### Computed distance to the site's neighbours, change in volume per atom, density of states near the Fermi level and substitution energy for a set of tungsten-doped crystals

The following table contains calculated values of distance to the site's neighbours, change in volume per atom, density of states near the Fermi level and substitution energy for 11 tungsten-doped crystals. The calculations were carried out in the unnamed code with PBEsol.

<table>
<tr><th>crystal</th><th>crystal structure</th><th>defect</th><th>mean distance to neighbours (Å)</th><th>change in volume (%)</th><th>DOS within 0.4 eV of the Fermi level (states/eV per atom)</th><th>substitution energy (eV)</th></tr>
<tr><td>CrB</td><td>Cmcm</td><td>W-doped, cell of 24 atoms</td><td>2.24</td><td>2.55</td><td>0.67</td><td>0.542</td></tr>
<tr><td>CrIr3</td><td>Cu3Au type</td><td>W-doped, cell of 32 atoms</td><td>2.69</td><td>0.94</td><td>0.74</td><td>-0.373</td></tr>
<tr><td>MoN</td><td>P6_3/mmc</td><td>W-doped, −0.8% biaxial strain in the (0001) plane, cell of 32 atoms</td><td>2.11</td><td>0.10</td><td>0.40</td><td>0.193</td></tr>
<tr><td>HfMoN2</td><td>P-6m2</td><td>W-doped, cell of 36 atoms</td><td>2.13</td><td>0.04</td><td>0.52</td><td>0.151</td></tr>
<tr><td>TaN</td><td>WC type</td><td>W-doped, −2.4% biaxial strain in the (0001) plane, cell of 36 atoms</td><td>2.17</td><td>-0.20</td><td>0.07</td><td>1.609</td></tr>
<tr><td>NbMoN2</td><td>P-6m2</td><td>W-doped, cell of 32 atoms</td><td>2.17</td><td>-0.40</td><td>0.42</td><td>1.707</td></tr>
<tr><td>TaNbC2</td><td>Pmma</td><td>W-doped, cell of 32 atoms</td><td>2.18</td><td>-0.51</td><td>0.41</td><td>1.125</td></tr>
<tr><td>HfNbCN</td><td>R3m</td><td>W-doped, cell of 28 atoms</td><td>2.21</td><td>-0.53</td><td>0.32</td><td>1.707</td></tr>
<tr><td>TaVC2</td><td>R-3m</td><td>W-doped, cell of 28 atoms</td><td>2.17</td><td>-0.53</td><td>0.43</td><td>1.480</td></tr>
<tr><td>ScAl</td><td>CsCl type</td><td>W-doped, cell of 32 atoms</td><td>2.82</td><td>-1.13</td><td>0.67</td><td>2.090</td></tr>
<tr><td>ZrCo2Si2</td><td>I4/mmm</td><td>W-doped, cell of 25 atoms</td><td>2.92</td><td>-1.81</td><td>0.58</td><td>3.237</td></tr>
</table>

The lowest substitution energy in this set, -0.373 eV, belongs to W-doped CrIr3, and the highest substitution energy, 3.237 eV, belongs to W-doped ZrCo2Si2. As a rule, crystals with a larger change in volume per atom are seen to have a lower substitution energy, although there are exceptions. The trend does not hold everywhere. Compared with W-doped TaVC2, W-doped NbMoN2 has a larger change in volume per atom (-0.40 % against -0.53 %), but its substitution energy is higher (1.707 eV against 1.480 eV). The defect energies are given for neutral defects, with atoms exchanged with the pure elements.